**Crystals of space group F-43m and their lattice parameter a and density**

We calculated the lattice parameter a and density of 9 crystals of space group F-43m with EAM, using LAMMPS, and collected the results in the table. The mean atomic mass is not a calculated result. It follows directly from the formula. Not all of these crystals may be possible to make, and calculations of this kind cannot decide that. Some exist only on paper.

\begin{tabular}{lrrr}
\hline
crystal & mean atomic mass (u) & a (Å) & density (g/cm³) \\
\hline
TiPd5 & 97 & 7.2701 & 10.025 \\
ZrAlFe4 & 57 & 6.8691 & 7.000 \\
ZrCu5 & 68 & 6.7694 & 8.757 \\
ZrNi5 & 64 & 6.6316 & 8.761 \\
FeCoAgPb & 107 & 6.4935 & 10.428 \\
AgAu2Pd & 152 & 6.4207 & 15.262 \\
TiCu2Au & 93 & 6.2166 & 10.283 \\
AlCoAgPt & 97 & 6.1307 & 11.209 \\
TiNiCuW & 88 & 6.0840 & 10.439 \\
\hline
\end{tabular}

Crystals with a larger lattice parameter a mostly have a lower density. An exception is TiPd5: its lattice parameter a is larger than that of ZrCu5 (7.2701 Å against 6.7694 Å), yet its density is higher (10.025 g/cm³ against 8.757 g/cm³). The lattice parameter a ranges from 6.0840 Å for TiNiCuW up to 7.2701 Å for TiPd5.